# Crystals that contain aluminium: isotopically pure lattice thermal conductivity at 300 K, transverse speed of sound and elastic constant C44

Below are the isotopically pure lattice thermal conductivity at 300 K, transverse speed of sound and elastic constant C44 of 8 crystals that contain aluminium. All values were calculated with PET-MAD-S 1.6 using UPET.

| crystal | structure | lattice thermal conductivity at 300 K, single isotopes (W/(m K)) | transverse speed of sound (km/s) | C44 (GPa) |
|---|---|---|---|---|
| GaAlN2 | R-3m | 11.6 | 5.428 | 147.1 |
| ScAl5N6 | P3m1 | 97.2 | 5.196 | 62.4 |
| Al4GaP5 | I-4 | 40.7 | 4.214 | 62.7 |
| YAl2GaN4 | P-42m | 45.6 | 3.978 | 92.7 |
| Al5SbAsP3 | R3m | 29.2 | 3.569 | 36.4 |
| Al3Ga2As3P2 | R3m | 36.2 | 3.340 | 38.0 |
| Al2GaAs2P | I-4m2 | 36.0 | 3.319 | 54.8 |
| Al3GaInSb5 | R3m | 17.6 | 2.294 | 21.9 |

The table shows a tendency for a higher transverse speed of sound to go along with a higher elastic constant C44. ScAl5N6 and YAl2GaN4 go against this tendency. The transverse speed of sound of ScAl5N6 is higher (5.196 km/s against 3.978 km/s), but its elastic constant C44 is lower (62.4 GPa against 92.7 GPa).

Averaged over the 3 crystals that contain nitrogen, the transverse speed of sound is 4.867 km/s. For the rest it is 3.347 km/s. With 5.428 km/s, GaAlN2 has the highest transverse speed of sound listed, while Al3GaInSb5 has the lowest at 2.294 km/s.